Band gap and electronic permittivity computed for crystals that contain nitrogen

I calculated the band gap and electronic permittivity of 9 crystals that contain nitrogen with r2SCAN+D3(BJ)-ATM, using the unnamed plane-wave code, and the values are collected in the table below. The atomic positions and cells were taken from a prior PBEsol relaxation.

| crystal | band gap (eV) | electronic relative permittivity |
|---|---|---|
| Sc2InN3 (P2_1/m) | 1.6 | 8.2 |
| Ca2VN3 (C2/c) | 2.0 | 6.4 |
| GaN (wurtzite) | 2.3 | 5.4 |
| HfSi4GeN8 (Pm) | 3.4 | 4.6 |
| Al2GaN3 (Cmc2_1) | 4.0 | 4.6 |
| Si2GeN4 (Pm) | 4.2 | 4.3 |
| HfNF (half-Heusler) | 4.4 | 5.6 |
| MgSiN2 (Pna2_1) | 4.7 | 4.1 |
| AlN (wurtzite) | 4.8 | 4.2 |

As far as I can see, band gap tends to drop as electronic permittivity rises in this set. Compare HfNF with HfSi4GeN8. The electronic permittivity of HfNF is 5.6, that of HfSi4GeN8 4.6, but the band gap of HfNF, 4.4 eV, is larger than that of HfSi4GeN8, 3.4 eV.